Mean nearest-neighbour distance and density of crystals that contain nitrogen

For 8 crystals that contain nitrogen, we compute the mean nearest-neighbour distance and density with PET-OMAD-S, using UPET 0.3.1, and collect the results in the table below. Whether all of these crystals can be made is a question these calculations do not answer, and some of them exist only on paper.

| crystal | structure | mean nearest-neighbour distance (Å) | density (g/cm³) |
|---|---|---|---|
| Ta2Nb2VMoN6 | P-6 | 2.05 | 10.0 |
| Zr2HfNb2N5 | I4mm | 2.21 | 9.2 |
| HfTi3N4 | Cmmm | 2.13 | 8.0 |
| Ga5InN6 | Cm | 1.96 | 6.3 |
| AlGa5In2N8 | P3m1 | 1.96 | 6.1 |
| Sc2GaInN4 | P3m1 | 2.04 | 5.0 |
| Mg4ZrSi2SnN8 | P1 | 1.91 | 4.1 |
| Mg7GeN6 | Ibam | 2.01 | 3.3 |

Crystals with a larger mean nearest-neighbour distance tend to have a higher density as well. Sc2GaInN4 does not follow this trend. Its mean nearest-neighbour distance is larger than that of Ga5InN6 (2.04 Å against 1.96 Å), but its density is lower (5.0 g/cm³ against 6.3 g/cm³). Ta2Nb2VMoN6 has the highest density in the table (10.0 g/cm³), and Mg7GeN6 has the lowest density (3.3 g/cm³). With a mean nearest-neighbour distance of 2.05 Å for Ta2Nb2VMoN6 and 2.04 Å for Sc2GaInN4, the two crystals are almost equal in this respect, yet the density is 10.0 g/cm³ for Ta2Nb2VMoN6 and 5.0 g/cm³ for Sc2GaInN4.